### Crystals that contain tin, calculated band gaps

Calculations with vdW-DF-cx in SIESTA gave band gaps for 8 crystals that contain tin, as tabulated below. The calculations used structures previously relaxed with r2SCAN+D3(BJ). Mean atomic mass is taken from the formula and is not an output of the calculations.

| crystal | structure | band gap (eV) | mean atomic mass (u) |
|---|---|---|---|
| SnH9C3Cl | P2_1/m | 5.0 | 14.23 |
| SnH9C3Br | P2_1/m | 4.4 | 17.41 |
| SnH9C3I | P2_1/m | 3.8 | 20.77 |
| MgSn5O6 | P4mm | 0.5 | 59.49 |
| HfSn2SeS5 | Cm | 0.6 | 72.80 |
| ZrSnSe4 | P2/m | 0.0 | 87.64 |
| ZrSnTe4 | P-3m1 | 0.0 | 120.06 |
| TaPt2SnTe8 | P2/m | 0.0 | 142.55 |

Down the group, band gap falls at each step: SnH9C3Cl 5.0 eV, SnH9C3Br 4.4 eV, SnH9C3I 3.8 eV. Mean atomic mass generally runs against band gap: crystals whose band gap is larger mostly have a lower mean atomic mass. HfSn2SeS5 and MgSn5O6 do not fit this pattern. Band gap is larger for HfSn2SeS5 (0.6 eV against 0.5 eV), while its mean atomic mass is higher (72.80 u against 59.49 u). The 3 crystals that contain carbon have a mean band gap of 4.4 eV. The others average 0.2 eV.